# Films that contain cobalt: density of states near the Fermi level and work function

SIESTA 5.4.2 calculations at the revPBE level gave the density of states near the Fermi level and work function of the 10 films that contain cobalt listed here. All calculations use structures relaxed earlier with PBEsol.

| crystal | crystal structure | film | DOS within 0.2 eV of the Fermi level (states/eV per atom) | work function (eV) |
|---|---|---|---|---|
| CoWP(001) | Pnma | 10.0 Å | 0.64 | 3.924 |
| CoCu2(110) | I4/mmm | 8.7 Å | 0.83 | 4.241 |
| CoCuPt2(110) | Pmmm | 6.5 Å | 1.01 | 4.909 |
| CoNiSiGe(010) | Pmc2_1 | 11.6 Å | 0.37 | 3.882 |
| CoNiPd(11-20) | P3m1 | 6.5 Å | 1.13 | 4.052 |
| CoNiSi4(101) | P4/mmm | 12.3 Å | 0.26 | 4.778 |
| Al2CoNi(010) | Pmc2_1 | 4.9 Å | 0.47 | 3.479 |
| AlCo(10-10) | R-3m | 3.9 Å | 1.01 | 3.931 |
| FeCoO2(110) | P4/mmm | 6.3 Å | 0.91 | 3.461 |
| TiAl2Co2(110) | I4mm | 6.0 Å | 0.96 | 4.158 |

There is no evident relation between work function and density of states near the Fermi level in these data.